### Results for films that contain oxygen: mean nearest-neighbour distance and ionisation energy

We computed the mean nearest-neighbour distance and ionisation energy of 12 films that contain oxygen at the r2SCAN level in the unnamed code, and the table gathers the values.

| crystal | crystal structure | film | mean nearest-neighbour distance (Å) | ionisation energy (eV) |
|---|---|---|---|---|
| GeO2(10-11) | P3_121 | 6.9 Å | 1.71 | 8.0 |
| TaVO5(100) | Pmn2_1 | 7.5 Å | 1.75 | 7.2 |
| V2Mn2O7(010) | C2/m | 8.5 Å | 1.77 | 5.3 |
| MgVO3(110) | Cmcm | 18.6 Å | 1.80 | 4.5 |
| MgZn4O5(100) | C2/m | 4.3 Å | 1.87 | 5.1 |
| MgZnO2(11-20) | R3m | 4.8 Å | 1.89 | 5.6 |
| MgAlInO4(11-20) | R3m | 5.0 Å | 1.90 | 5.8 |
| HfGeO4(100) | Cmmm | 13.2 Å | 1.90 | 8.2 |
| AlInO3(10-10) | P6_3/mmc | 8.5 Å | 1.90 | 5.9 |
| TiO2(001) | I4_1/amd | 11.9 Å | 1.93 | 6.4 |
| HfO2(110) | Pca2_1 | 10.9 Å | 2.04 | 5.9 |
| CaSnO3(10-11) | R-3 | 9.1 Å | 2.06 | 5.2 |

In this table, the ionisation energy shows no clear dependence on the mean nearest-neighbour distance. Of all the entries, HfGeO4(100) reaches the highest ionisation energy (8.2 eV), while MgVO3(110) has the lowest ionisation energy (4.5 eV).